Table of layer spacing, mean nearest-neighbour distance, minimum direct gap and energy above the bulk for sheets that contain iodine

The following table holds calculated layer spacing, mean nearest-neighbour distance, minimum direct gap and energy above the bulk for 6 sheets that contain iodine. The calculations used LDA and were run in SIESTA.

| crystal | form | layer spacing (Å) | mean nearest-neighbour distance (Å) | minimum direct gap (eV) | energy above the bulk (J/m²) |
|---|---|---|---|---|---|
| PbI2 | 2 layers | 6.8097 | 3.20 | 2.379 | 0.17 |
| MgI2 | 2 layers | 6.7078 | 2.90 | 3.967 | 0.14 |
| MgIBr | 3 layers | 6.3319 | 2.75 | 3.364 | 0.19 |
| YIO | 2 layers | 8.9596 | 2.58 | 3.634 | 0.18 |
| HfIN | 2 layers | 10.3182 | 2.42 | 2.064 | 0.16 |
| ZrIN | 2 layers | 9.1584 | 2.39 | 1.102 | 0.22 |

Of the crystals in the table, MgI2 has the largest minimum direct gap, 3.967 eV, and ZrIN the smallest minimum direct gap, 1.102 eV. The layer spacing and the minimum direct gap mostly move in opposite directions: crystals with a larger layer spacing usually show a smaller minimum direct gap. MgI2 and MgIBr go against this tendency: MgI2 has the larger layer spacing of the two (6.7078 Å against 6.3319 Å), yet its minimum direct gap, 3.967 eV, is larger than that of MgIBr, 3.364 eV. PbI2 and MgI2 have nearly the same layer spacing, 6.8097 Å and 6.7078 Å, but clearly different minimum direct gap: 2.379 eV against 3.967 eV.